This table collects the calculated mean nearest-neighbour distance and energy above the bulk of 10 single layers. All values come from PBE+D3(BJ) calculations carried out in VASP.

```
crystal,mean nearest-neighbour distance (Å),energy above the bulk (J/m²)
Sb2As2Te3Se3,2.63,0.63
ScBiTeSe2,2.83,0.47
Hf4Te3Se4S,2.67,0.43
ScGaO3,1.90,0.70
TiPdMoSe6,2.51,0.58
LaCeTe6,3.17,0.53
NbIBrO,2.29,0.28
Hf2SnSe3S3,2.59,0.37
PdPtS4,2.39,0.61
BiSbSe3,2.86,0.41
```

In this table the energy above the bulk and the mean nearest-neighbour distance show no clear relation. The highest energy above the bulk in the table belongs to ScGaO3, at 0.70 J/m², and the lowest to NbIBrO, at 0.28 J/m².